### Computed mean nearest-neighbour distance and density for crystals of space group P4mm

Using SIESTA 5.4.2 with PBEsol, the mean nearest-neighbour distance and density were calculated for 12 crystals of space group P4mm, and the results are collected below.

| crystal | mean nearest-neighbour distance (Å) | density (g/cm³) |
|---|---|---|
| CsTlICl | 3.1949 | 4.7 |
| TiGeO3 | 1.9154 | 4.6 |
| KNbO3 | 2.1075 | 4.7 |
| SrTiO3 | 2.0884 | 5.1 |
| Fe2Co3Ni3 | 2.4572 | 9.1 |
| CrAlW2N2 | 2.1709 | 11.7 |
| MgCdGe2O4 | 2.0550 | 4.6 |
| In2BiSb | 3.0750 | 8.1 |
| Li2Cu2TeSe | 2.6130 | 5.7 |
| RbTi2PC | 2.3365 | 3.3 |
| MgCdPb2O4 | 2.1966 | 7.9 |
| PbTiO3 | 2.0322 | 8.1 |

Within this set, the mean nearest-neighbour distance shows no consistent dependence on the density. In terms of mean nearest-neighbour distance, CsTlICl (3.1949 Å) and TiGeO3 (1.9154 Å) mark the two ends of the range. Whether all of these crystals can be made is not addressed by calculations of this type, and some of them are purely hypothetical.